### Computed values for films with (110) faces: band gap and ionisation energy

What follows is a table of 10 films with (110) faces. The band gap and ionisation energy given for each were calculated in VASP with r2SCAN+D4. All crystal structures were first relaxed with a different method, namely r2SCAN, and then used in these calculations.

| crystal | crystal structure | film | band gap (eV) | ionisation energy (eV) |
|---|---|---|---|---|
| KCl(110) | CsCl type | 15.9 Å | 5.14 | 5.8 |
| SiO2(110) | I-42d | 5.3 Å | 4.88 | 7.8 |
| Li2SiO3(110) | Cmc2_1 | 4.6 Å | 4.72 | 6.8 |
| RbBr(110) | rock salt | 12.4 Å | 4.42 | 5.7 |
| NaHS(110) | P2_1/m | 8.7 Å | 3.93 | 5.3 |
| ZnS(110) | zinc blende | 11.4 Å | 2.93 | 6.3 |
| MgO(110) | rock salt | 6.0 Å | 2.57 | 4.9 |
| LaSO(110) | Cmce | 10.7 Å | 2.21 | 3.8 |
| HgCdTe2(110) | Pmc2_1 | 11.9 Å | 1.09 | 5.3 |
| Ca2AuN(110) | Cmcm | 6.8 Å | 0.26 | 2.5 |

The band gap spans a range from 0.26 eV for Ca2AuN(110) up to 5.14 eV for KCl(110). A larger band gap mostly goes together with a higher ionisation energy in this table, although some crystals depart from this. Exceptions exist, and KCl(110) and Li2SiO3(110) provide one. Although KCl(110) has the larger band gap of the two, 5.14 eV against 4.72 eV, its ionisation energy of 5.8 eV is lower than that of Li2SiO3(110), 6.8 eV. Another departure concerns RbBr(110) and ZnS(110). Although RbBr(110) has the larger band gap of the two, 4.42 eV as opposed to 2.93 eV, it shows the lower ionisation energy: 5.7 eV against 6.3 eV for ZnS(110).